Computed electron affinity, ionisation energy and minimum direct gap for sheets that contain sulfur

Here we collect electron affinity, ionisation energy and minimum direct gap of 14 sheets that contain sulfur, each value calculated with r2SCAN using VASP 6.6.1. Before these calculations, another method, PBE, relaxes the crystal structures.

```
crystal	electron affinity (eV)	ionisation energy (eV)	minimum direct gap (eV)
HfTiSe3S	5.4	5.7	0.24
Hf2Se3S	5.0	6.0	1.08
Sn2Se3S	5.3	6.4	1.18
ZrSnS4	6.3	6.9	1.20
ZrTiSnS6	5.9	6.8	1.25
HfSnS4	6.3	6.9	1.34
Hf2SeS3	5.1	6.3	1.35
ZrHfTiS6	5.5	6.6	1.41
Zr2SnS6	6.0	7.0	1.43
GeSnS4	5.6	6.9	1.46
NbReS4	4.6	5.9	1.63
Y2Te2S	5.0	6.0	1.66
Ge2SeS	3.3	4.8	1.68
In3Se2S	4.5	6.3	1.95
```

The ionisation energy and the electron affinity tend to rise together here: a higher ionisation energy usually comes with a larger electron affinity. Compare In3Se2S with HfTiSe3S: the ionisation energy of In3Se2S is higher (6.3 eV against 5.7 eV), and still its electron affinity is smaller, at 4.5 eV against 5.4 eV. For the 6 entries that contain tin, the mean ionisation energy comes to 6.8 eV. The other entries give 6.0 eV. For the ionisation energy, Zr2SnS6 leads the table with 7.0 eV, and Ge2SeS comes last with 4.8 eV.